The electron mean free path at 300 K, elastic constant C11 and elastic constant C13 shown below for 7 crystals that contain arsenic were calculated with PBEsol, with every run done in the unnamed plane-wave code. Calculations of this kind do not show whether all of these crystals can be made, and some of them exist only on paper.

| crystal | electron mean free path at 300 K (nm) | C11 (GPa) | C13 (GPa) |
|---|---|---|---|
| Sr2NiCuAs2 (P-6m2) | 10.1 | 150 | 35 |
| Sc2AsSe (R-3m) | 8.1 | 163 | 62 |
| Sc2AsS (R-3m) | 7.8 | 179 | 68 |
| Ga2InAsN2 (P3m1) | 16.8 | 170 | 69 |
| TaAs2 (I4/mmm) | 6.4 | 273 | 90 |
| TaWMoAs3 (P3m1) | 6.2 | 280 | 166 |
| TaWMoAs3 (R3) | 6.2 | 281 | 167 |

There is a general trend for the electron mean free path at 300 K to fall as the elastic constant C11 rises, although it does not hold for every crystal. The trend has exceptions. Ga2InAsN2 has a higher elastic constant C11 than Sr2NiCuAs2 (170 GPa against 150 GPa), yet its electron mean free path at 300 K, 16.8 nm, is longer than that of Sr2NiCuAs2, 10.1 nm. Mean electron mean free path at 300 K: 6.3 nm for the 3 crystals that contain tantalum, 10.7 nm for all others.